### Point defects in crystals that contain scandium: maximum gap near the Fermi level and maximum atomic spin moment

Here we compare 7 point defects in crystals that contain scandium. We calculate their maximum gap near the Fermi level and maximum atomic spin moment with r2SCAN+rVV10, using the unnamed plane-wave code. The calculations start from crystal structures that PBE has already relaxed.

```
crystal      crystal structure                                      defect  max. gap near the Fermi level (eV)  max. spin moment of an atom (μB)
YSc2In3N6                   Cm  In vacancy (site 2 of 3), cell of 23 atoms                               1.526                              0.35
Sc4AlInN6                 C2/m                  Cd-doped, cell of 24 atoms                               1.341                              0.19
ScTaO4                    C2/c                Sc vacancy, cell of 23 atoms                               3.226                              0.59
ScBiO3                     R3c                  Mn-doped, cell of 30 atoms                               1.473                              3.28
Sc2GaN3                   P3m1  Ga vacancy (site 1 of 2), cell of 35 atoms                               0.917                              0.64
YSc2Al2InN6                 P1                                     5.56% C                               1.697                              0.40
Sc2Br3F3                     –           Te-doped, sheet, cell of 32 atoms                               1.385                              0.47
```

The Sc vacancy in ScTaO4 has the largest maximum gap near the Fermi level in the table, 3.226 eV, and the Ga vacancy in Sc2GaN3 has the smallest maximum gap near the Fermi level, 0.917 eV. Across the table, the maximum atomic spin moment and the maximum gap near the Fermi level vary without a clear pattern between them. The 4 crystals that contain nitrogen have a mean maximum gap near the Fermi level of 1.370 eV, while the others average 2.028 eV.